# Outward shift of the neighbours and maximum shift of a host atom of point defects in crystals that contain carbon

The table below lists the outward shift of the neighbours and maximum shift of a host atom of 8 point defects in crystals that contain carbon, all calculated with MACE-MPA-0 in MACE 0.3.16.

| crystal | crystal structure | defect | mean outward shift of neighbours (Å) | max. shift of a host atom (Å) |
|---|---|---|---|---|
| Nb6CN2 | P-3m1 | N vacancy, cell of 35 atoms | 0.0 | 0.031 |
| Si4Ge3C | P-43m | Si-on-Ge antisite, cell of 32 atoms | 0.0 | 0.039 |
| Ti4HgPbC2 | P-6m2 | C vacancy, cell of 31 atoms | 0.1 | 0.075 |
| ScTaC2 | R-3m | Sc vacancy, cell of 27 atoms | 0.1 | 0.082 |
| Nb6BC3 | Amm2 | C vacancy (next to 1 B), cell of 29 atoms | -0.1 | 0.107 |
| Si4SnC5 | I-4 | Sn-on-Si antisite, cell of 30 atoms | 0.2 | 0.227 |
| SiC | P3m1 | Si vacancy (site 5 of 5), cell of 39 atoms | 0.2 | 0.230 |
| MoSiC2 | R3m | C-on-Mo antisite, cell of 28 atoms | -0.2 | 0.308 |

- Between the N vacancy in Nb6CN2, at 0.031 Å, and the C-on-Mo antisite in MoSiC2, at 0.308 Å, lie the maximum shifts of a host atom of all the other crystals.
- We find no obvious pattern linking the outward shift of the neighbours to the maximum shift of a host atom across the table.
- The 4 crystals that contain silicon have a mean maximum shift of a host atom of 0.201 Å, while the others average 0.074 Å.